Calculated change in volume per atom and distance to the site's neighbours of point defects in crystals that contain tin

Listed below are 8 point defects in crystals that contain tin, each with its change in volume per atom and distance to the site's neighbours, all calculated with MACE-MPA-0+D3(BJ) as implemented in MACE 0.3.16.

| crystal | crystal structure | defect | change in volume (%) | mean distance to neighbours (Å) |
|---|---|---|---|---|
| Cu2ZnSnSe4 | I-42m | O-doped, cell of 32 atoms | -3.736 | 2.07 |
| TiSn3Se4S4 | P3m1 | Sc-doped, cell of 48 atoms | -1.673 | 2.63 |
| ZnSn3O4 | I4mm | 8.33% Sb | -1.151 | 2.08 |
| SnO2 | rutile | 6.25% Pd | -0.567 | 2.04 |
| CdSnP2 | I-42d | Sb-doped, cell of 32 atoms | 0.147 | 2.54 |
| GeSnO4 | P2/c | N-doped, cell of 24 atoms | 0.467 | 2.00 |
| Si4SnC5 | R3m | B-doped, cell of 30 atoms | 1.191 | 1.94 |
| GeSn3O8 | Pmmm | Sb-doped, cell of 24 atoms | 1.252 | 2.02 |

As a rule, though with some exceptions, the crystals with a larger distance to the site's neighbours are those with a smaller change in volume per atom. Sb-doped CdSnP2 departs from this trend. Its distance to the site's neighbours is larger than that of O-doped Cu2ZnSnSe4 (2.54 Å against 2.07 Å), yet its change in volume per atom is larger (0.147 % against -3.736 %). Separating out the 4 crystals that contain oxygen gives a mean distance to the site's neighbours of 2.04 Å for this group and 2.29 Å for the others.